**Electron affinity, ionisation energy and minimum direct gap of films that contain indium**

This table gathers calculated electron affinity, ionisation energy and minimum direct gap for 12 films that contain indium. The calculations were done in GPAW with r2SCAN. The calculations start from structures that had already been relaxed with PBE.

| crystal | crystal structure | film | electron affinity (eV) | ionisation energy (eV) | minimum direct gap (eV) |
|---|---|---|---|---|---|
| GaInAsN(11-20) | P3m1 | 7.6 Å | 4.55 | 5.323 | 0.77 |
| GaInAs2(11-20) | P3m1 | 6.3 Å | 4.35 | 5.468 | 1.54 |
| InCuTe2(110) | I-42d | 6.7 Å | 4.31 | 5.016 | 1.07 |
| In2B2SbP3(11-20) | – | 7 Å, Sb at the surface | 4.26 | 4.814 | 0.85 |
| In4SbAsP2(010) | Cm | 10.9 Å | 4.12 | 5.133 | 1.01 |
| In3AsP2(100) | I-4m2 | 8.5 Å | 4.01 | 5.324 | 1.32 |
| AlInAsP(11-20) | R3m | 12.4 Å | 4.00 | 5.358 | 1.56 |
| In2SbAs(11-20) | P3m1 | 9.1 Å | 3.99 | 5.135 | 1.14 |
| GaInAsP(11-20) | R3m | 8.3 Å | 3.84 | 5.392 | 1.55 |
| GaIn2As2P(11-20) | P3m1 | 4.2 Å | 3.55 | 5.525 | 2.10 |
| AlIn4As5(010) | Cm | 4.3 Å | 3.51 | 5.451 | 1.96 |
| CsInI2(10-10) | P-3m1 | 4.5 Å | 2.73 | 5.254 | 2.53 |

Of the crystals in the table, GaInAsN(11-20) has the largest electron affinity, at 4.55 eV, and CsInI2(10-10) has the smallest electron affinity, at 2.73 eV. As a rule of thumb for this table, the electron affinity is smaller in crystals whose minimum direct gap is larger. GaInAs2(11-20) and In4SbAsP2(010) go against this. Although GaInAs2(11-20) has the larger minimum direct gap of the two, 1.54 eV against 1.01 eV, its electron affinity is larger, 4.35 eV against 4.12 eV.